## Values of longitudinal speed of sound, shear modulus and transverse speed of sound in crystals that contain hafnium

For 12 crystals that contain hafnium, the longitudinal speed of sound, shear modulus and transverse speed of sound were calculated with SevenNet-0+D3(BJ) in SevenNet and are given below.

<table>
<tr><th>crystal</th><th>structure</th><th>longitudinal speed of sound (km/s)</th><th>shear modulus (GPa)</th><th>transverse speed of sound (km/s)</th></tr>
<tr><td>Y4HfSi3O14</td><td>R-3m</td><td>7.788</td><td>101</td><td>4.168</td></tr>
<tr><td>Zr3Hf2O10</td><td>R-3m</td><td>6.792</td><td>99</td><td>3.525</td></tr>
<tr><td>Hf2SiGeO8</td><td>Imm2</td><td>6.649</td><td>94</td><td>3.506</td></tr>
<tr><td>Hf2TiSnO8</td><td>Immm</td><td>6.494</td><td>88</td><td>3.423</td></tr>
<tr><td>Ba3HfSn2O9</td><td>P4/mmm</td><td>6.016</td><td>90</td><td>3.487</td></tr>
<tr><td>SrHf2PbO6</td><td>Imm2</td><td>5.497</td><td>79</td><td>2.954</td></tr>
<tr><td>Ba2Hf2S3O3</td><td>Fmmm</td><td>5.478</td><td>61</td><td>3.022</td></tr>
<tr><td>CaHfTiPbO6</td><td>Pm</td><td>4.972</td><td>48</td><td>2.593</td></tr>
<tr><td>BaHfS3</td><td>cubic perovskite</td><td>4.650</td><td>35</td><td>2.485</td></tr>
<tr><td>SrHfTaNbO8</td><td>Cm</td><td>4.150</td><td>31</td><td>2.172</td></tr>
<tr><td>HfPdGe</td><td>half-Heusler</td><td>3.950</td><td>18</td><td>1.308</td></tr>
<tr><td>HfTiSe4</td><td>P2_1</td><td>3.543</td><td>23</td><td>1.796</td></tr>
</table>

Across the table, shear modulus and transverse speed of sound largely rise together. SrHf2PbO6 has a higher shear modulus than Ba2Hf2S3O3, 79 GPa against 61 GPa, but a lower transverse speed of sound, 2.954 km/s against 3.022 km/s. This runs against the trend. Of the entries, 9 contain oxygen. Their mean shear modulus is 77 GPa, compared with 25 GPa for the remainder.